### Crystals of space group R3: volume per atom and density of states near the Fermi level

Calculated values of volume per atom and density of states near the Fermi level are given for 6 crystals of space group R3. All calculations were carried out in VASP at the RPBE level.

```
crystal    volume per atom (Å³)  DOS within 0.2 eV of the Fermi level (states/eV per atom)
Ti2FeRuO6                 10.81                                                        0.4
Ni4Si3Ge                  12.24                                                        0.4
TiNi4Si3                  12.36                                                        0.7
Ni4PtSi3                  12.38                                                        0.5
Ni4Si3Sn                  13.25                                                        0.5
FeRuBi2O6                 13.31                                                        0.8
```

The volume per atom ranges from 10.81 Å³ for Ti2FeRuO6 to 13.31 Å³ for FeRuBi2O6. Crystals with a larger volume per atom tend to have a higher density of states near the Fermi level as well. One deviation is found for Ni4Si3Sn and TiNi4Si3. The volume per atom is 13.25 Å³ for Ni4Si3Sn and 12.36 Å³ for TiNi4Si3, while the density of states near the Fermi level is 0.5 states/eV per atom and 0.7 states/eV per atom, so the density of states near the Fermi level of Ni4Si3Sn is lower despite its larger volume per atom.

Densities from RPBE are usually slightly too low, because the volumes obtained with it are usually slightly larger than measured.